The table lists the calculated change in volume per atom, distance to the site's neighbours and substitution energy of 12 point defects in crystals that contain aluminium, obtained at the PBEsol level with VASP.

```
crystal    crystal structure                                                               defect  change in volume (%)  mean distance to neighbours (Å)  substitution energy (eV)
AlGa4N5                  I-4                                            C-doped, cell of 30 atoms                  0.78                             1.96                       3.9
AlB2                  P6/mmm                                           Hg-doped, cell of 24 atoms                  5.33                             2.52                       3.8
Al3GaO6                   R3                                            F-doped, cell of 40 atoms                  2.14                             2.12                       2.7
Al2GaInN4                 Pm                                           Sn-doped, cell of 32 atoms                  2.71                             2.13                       2.4
Al3AsP2                 Imm2                                           Sn-doped, cell of 30 atoms                  1.10                             2.57                       1.8
NbAlNi2              Heusler                                           Mo-doped, cell of 32 atoms                 −0.53                             2.55                       1.0
Nb3Al                  Pm-3n                                           Zn-doped, cell of 32 atoms                 −0.21                             2.88                       0.8
Al3Ga3PN5               P3m1                                           Mg-doped, cell of 36 atoms                  0.67                             2.09                       0.6
TiAl                  P4/mmm                                           In-doped, cell of 32 atoms                  1.02                             2.88                       0.4
Al3Ga                   Cmmm                                           Ge-doped, cell of 32 atoms                  0.44                             2.88                       0.3
YAl3                P6_3/mmc                                           Zn-doped, cell of 24 atoms                 −0.56                             2.98                       0.2
Al2Ru                 I4/mmm  Ir-doped, −0.5% biaxial strain in the (001) plane, cell of 27 atoms                 −0.04                             2.78                       0.0
```

The largest distance to the site's neighbours belonged to Zn-doped YAl3 (2.98 Å), the smallest to C-doped AlGa4N5 (1.96 Å). The distance to the site's neighbours and the substitution energy tended to move in opposite directions in this table.

One exception was Hg-doped AlB2 compared with Mg-doped Al3Ga3PN5. Its distance to the site's neighbours was larger, at 2.52 Å versus 2.09 Å, but its substitution energy, at 3.8 eV, was higher than the 0.6 eV of Mg-doped Al3Ga3PN5. For the 3 crystals that contain nitrogen, the average distance to the site's neighbours was 2.06 Å. The remaining crystals averaged 2.68 Å. The defects were neutral, and their energies referred to atoms exchanged with the pure elements.